# Crystals of space group C2/m that contain lead: volume per atom and density

For 17 crystals of space group C2/m that contain lead, the table gives volume per atom and density. The values come from PET-OMat-S calculations run in UPET 0.3.1. Unlike the other columns, the mean atomic mass needs no calculation beyond the formula.

```
crystal	volume per atom (Å³)	density (g/cm³)	mean atomic mass (u)
Fe2PbAs2H2O10	12.08	5.101	37.1
Ni2PbAs2H2O10	11.49	5.409	37.4
Co2PbAs2H2O10	11.35	5.482	37.5
Si2Pb	26.37	5.528	87.8
PbSnS2	26.03	6.221	97.5
Ag2GePbS4	20.33	6.369	78.0
Sn2Pb3S5	26.24	6.452	101.9
HfAg2PbS4	23.34	6.488	91.2
CdPbS2	23.99	6.641	95.9
MoPb2O5	18.44	6.646	73.8
SnPb5S6	26.70	6.982	112.3
SnPb4Te3S2	31.63	7.320	139.4
SnPb5Se6	29.67	7.595	135.7
Pb4Te2SeS	31.85	7.787	149.4
Pb2TeSe	32.66	7.892	155.2
Pb7TeSe6	30.76	7.912	146.6
LaTaPb2O6	15.84	8.704	83.0
```

Volume per atom ranges from 11.35 Å³ for Co2PbAs2H2O10 up to 32.66 Å³ for Pb2TeSe. On the whole, volume per atom follows mean atomic mass: where the mean atomic mass is higher, the volume per atom tends to be larger. Co2PbAs2H2O10 and Fe2PbAs2H2O10 go against this: Co2PbAs2H2O10 has the higher mean atomic mass of the two (37.5 u against 37.1 u), yet its volume per atom is smaller, 11.35 Å³ against 12.08 Å³. Another case runs against the tendency. The mean atomic mass of PbSnS2 (97.5 u) is higher than that of Si2Pb (87.8 u), whereas the volume per atom of PbSnS2 (26.03 Å³) is smaller than the volume per atom of Si2Pb (26.37 Å³).